Crystals that contain niobium compared by volume per atom, formation energy and density

The table below lists the volume per atom, formation energy and density of 15 crystals that contain niobium, as calculated with LDA in VASP. Unlike the other columns, the mean atomic mass was not calculated but taken from the formula.

| crystal | structure | mean atomic mass (u) | volume per atom (Å³) | formation energy (eV/atom) | density (g/cm³) |
|---|---|---|---|---|---|
| TaNbH2O6 | R32 | 37.2 | 8.72 | -2.376 | 7.1 |
| NbV2B3 | I4/mmm | 37.9 | 10.27 | -0.432 | 6.1 |
| ZrNb4N5 | R-3m | 53.3 | 10.58 | -1.579 | 8.4 |
| TaNbC2 | Fd-3m | 74.5 | 10.85 | -0.653 | 11.4 |
| TaNbCN | P3m1 | 75.0 | 10.89 | -0.895 | 11.4 |
| Ta2NbN3 | P-6 | 82.8 | 11.09 | -1.568 | 12.4 |
| TaNbO5 | Pmn2_1 | 50.6 | 13.58 | -3.113 | 6.2 |
| NbSi2 | P6_222 | 49.7 | 14.22 | -0.636 | 5.8 |
| NbSi2 | P6/mmm | 49.7 | 14.41 | -0.130 | 5.7 |
| Nb3AlRhMo3 | Pmm2 | 87.1 | 15.55 | -0.182 | 9.3 |
| Nb5WMo4 | P4/mmm | 103.2 | 16.07 | -0.120 | 10.7 |
| NbZnAu6 | P4/mmm | 167.5 | 16.53 | -0.026 | 16.8 |
| Ta3NbPt2 | Pmc2_1 | 171.0 | 16.73 | -0.342 | 17.0 |
| Nb3Al | Pm-3n | 76.4 | 16.89 | -0.178 | 7.5 |
| Nb6AuIr | P-4m2 | 118.3 | 16.92 | -0.265 | 11.6 |

Crystals with a larger volume per atom mostly have a higher mean atomic mass as well. The tendency has exceptions. One is NbSi2 (P6/mmm), which has a larger volume per atom than TaNbCN (14.41 Å³ against 10.89 Å³) but a mean atomic mass of 49.7 u, lower than the 75.0 u of TaNbCN. A similar volume per atom does not mean a similar mean atomic mass. For Ta3NbPt2 the values are 16.73 Å³ and 171.0 u, for Nb3Al they are 16.89 Å³ and 76.4 u.